### Crystals of space group R3: calculated elastic constant C11 and elastic constant C13

For 20 crystals of space group R3, the elastic constant C11 and elastic constant C13 were calculated with PET-OMAD-S, using UPET. The results are given in the following table. The mean atomic mass given in the table was not a result of the calculations but followed directly from the chemical formula.

```
crystal,C11 (GPa),mean atomic mass (u),C13 (GPa)
Ta3ZnMo3Ge,323.8,121.1,150.7
Ru4Si3C,355.8,62.6,132.0
Hg2Ge2N3Cl3,146.8,69.5,39.7
Mg6TeSe5,60.1,55.7,31.2
Mg2Ge2N3Cl3,214.7,34.2,33.1
Si3Sn3N8,256.5,39.5,124.2
Zr3Ge3N8,224.0,43.1,51.9
Zn2GeSnO6,346.5,41.8,125.8
Zn2WGeO6,184.0,48.3,73.3
Ru4Si3Sn,321.0,75.9,123.8
Na2ZrMoO6,202.8,32.9,70.3
Ni4Si3Ge,234.0,49.0,141.7
Al6SbAs4P,117.1,51.2,33.0
Li7BiO6,155.4,25.3,50.4
MgZnSn2O6,282.6,42.3,90.0
AlGaIn2S6,139.3,51.9,52.6
Si13C,185.8,26.9,50.0
Ga7Sb3AsP3,117.0,72.9,30.6
Li2HfMoO6,191.8,38.4,70.1
AlGa7As6N2,146.5,62.0,39.7
```

Crystals with a higher elastic constant C11 generally also had a higher elastic constant C13. This did not hold for Mg2Ge2N3Cl3 and AlGaIn2S6. The elastic constant C11 of Mg2Ge2N3Cl3, 214.7 GPa, exceeded that of AlGaIn2S6, 139.3 GPa, but the elastic constant C13 of Mg2Ge2N3Cl3 was lower, at 33.1 GPa against 52.6 GPa. Among these crystals, Ga7Sb3AsP3 had the lowest elastic constant C13 (30.6 GPa) and Ta3ZnMo3Ge the highest (150.7 GPa).